We calculated the density and mean nearest-neighbour distance of 18 crystals that contain zirconium with PBE+D3(BJ), using GPAW 26.7.0, and collected the results in the table below. The mean atomic mass in the table comes straight from the formula, not from the calculations.

```json
[
  {"crystal": "ZrBr2Cl2", "structure": "P2", "density (g/cm³)": 3.57, "mean atomic mass (u)": 64, "mean nearest-neighbour distance (Å)": 2.47},
  {"crystal": "Zr3SnS8", "structure": "P-3m1", "density (g/cm³)": 4.09, "mean atomic mass (u)": 54, "mean nearest-neighbour distance (Å)": 2.56},
  {"crystal": "Zr3TaS8", "structure": "P2/m", "density (g/cm³)": 4.75, "mean atomic mass (u)": 59, "mean nearest-neighbour distance (Å)": 2.51},
  {"crystal": "Zr2TeS3", "structure": "P3m1", "density (g/cm³)": 4.75, "mean atomic mass (u)": 68, "mean nearest-neighbour distance (Å)": 2.61},
  {"crystal": "Zr2VSe3S3", "structure": "P3m1", "density (g/cm³)": 4.92, "mean atomic mass (u)": 63, "mean nearest-neighbour distance (Å)": 2.55},
  {"crystal": "Zr2Hf3S10", "structure": "P-3m1", "density (g/cm³)": 5.31, "mean atomic mass (u)": 69, "mean nearest-neighbour distance (Å)": 2.55},
  {"crystal": "ZrTi2Se5S", "structure": "P3m1", "density (g/cm³)": 5.33, "mean atomic mass (u)": 68, "mean nearest-neighbour distance (Å)": 2.56},
  {"crystal": "ZrHfTaS6", "structure": "Cm", "density (g/cm³)": 5.80, "mean atomic mass (u)": 71, "mean nearest-neighbour distance (Å)": 2.50},
  {"crystal": "BaZrI2O2", "structure": "P4mm", "density (g/cm³)": 5.82, "mean atomic mass (u)": 86, "mean nearest-neighbour distance (Å)": 2.62},
  {"crystal": "Zr2Sn3Se10", "structure": "C2/m", "density (g/cm³)": 5.86, "mean atomic mass (u)": 89, "mean nearest-neighbour distance (Å)": 2.70},
  {"crystal": "ZrSe3", "structure": "P2_1/m", "density (g/cm³)": 5.92, "mean atomic mass (u)": 82, "mean nearest-neighbour distance (Å)": 2.56},
  {"crystal": "ZrHf3Se3S5", "structure": "Pm", "density (g/cm³)": 6.24, "mean atomic mass (u)": 85, "mean nearest-neighbour distance (Å)": 2.57},
  {"crystal": "ZrTeSe", "structure": "P-3m1", "density (g/cm³)": 6.28, "mean atomic mass (u)": 99, "mean nearest-neighbour distance (Å)": 2.75},
  {"crystal": "ZrHfTiSe6", "structure": "P312", "density (g/cm³)": 6.36, "mean atomic mass (u)": 88, "mean nearest-neighbour distance (Å)": 2.60},
  {"crystal": "ZrSn2Te3Se3", "structure": "P3m1", "density (g/cm³)": 6.38, "mean atomic mass (u)": 105, "mean nearest-neighbour distance (Å)": 2.79},
  {"crystal": "ZrPbS2F2", "structure": "P4mm", "density (g/cm³)": 6.57, "mean atomic mass (u)": 67, "mean nearest-neighbour distance (Å)": 2.47},
  {"crystal": "ZrWSe4", "structure": "P-6m2", "density (g/cm³)": 7.47, "mean atomic mass (u)": 98, "mean nearest-neighbour distance (Å)": 2.61},
  {"crystal": "ZrHf2NbTe8", "structure": "P-3m1", "density (g/cm³)": 7.92, "mean atomic mass (u)": 130, "mean nearest-neighbour distance (Å)": 2.85}
]
```

Crystals with a larger mean nearest-neighbour distance tend to have a higher mean atomic mass as well, though not in every case. For Zr3SnS8 against ZrHfTaS6 it works the other way: the larger mean nearest-neighbour distance belongs to Zr3SnS8 (2.56 Å against 2.50 Å), but the mean atomic mass of Zr3SnS8 is lower (54 u against 71 u). Likewise, Zr2TeS3 has a larger mean nearest-neighbour distance than ZrSe3 (2.61 Å vs. 2.56 Å) but a mean atomic mass that is lower (68 u vs. 82 u). Zr3SnS8 and ZrHf3Se3S5 have nearly the same mean nearest-neighbour distance (2.56 Å and 2.57 Å), but clearly different mean atomic masses: 54 u for Zr3SnS8 and 85 u for ZrHf3Se3S5.